## Crystals that contain ruthenium: calculated electron mean free path at 300 K and basal-plane product of resistivity and mean free path

Calculations with r2SCAN in the unnamed plane-wave code have given us the electron mean free path at 300 K and basal-plane product of resistivity and mean free path of 13 crystals that contain ruthenium, which are set out in the table below.

```
crystal    structure  electron mean free path at 300 K (nm)  basal-plane product of resistivity and mean free path (×10⁻¹⁶ Ω m²)
Al3NiRhRu       P4mm                                  26.09                                                                 14.0
AlRu         WC type                                  18.49                                                                 12.0
TiAlRu2       P4/mmm                                  10.89                                                                 10.9
Al3NiCuRu       P4mm                                  10.65                                                                  9.9
Al3Ni2Ru      P4/mmm                                  17.16                                                                  9.2
Ti3Ru2Mo      P4/mmm                                   8.24                                                                  7.8
Ta2Ru         I4/mmm                                   3.48                                                                  7.7
AlGaRu2       P4/mmm                                   7.41                                                                  6.0
Cu2Ru      CdI2 type                                   5.55                                                                  5.5
PtRu         WC type                                   2.72                                                                  5.4
CuRu5          P-6m2                                   5.59                                                                  5.0
PtRu          P4/nmm                                   7.54                                                                  4.6
PtRu2      CdI2 type                                   5.50                                                                  3.9
```

There is a general tendency for the basal-plane product of resistivity and mean free path to be larger where the electron mean free path at 300 K is longer, even if not every crystal follows it. Against this trend, PtRu (P4/nmm) combines a longer electron mean free path at 300 K than Ta2Ru (7.54 nm versus 3.48 nm) with a basal-plane product of resistivity and mean free path that is smaller (4.6 ×10⁻¹⁶ Ω m² versus 7.7 ×10⁻¹⁶ Ω m²).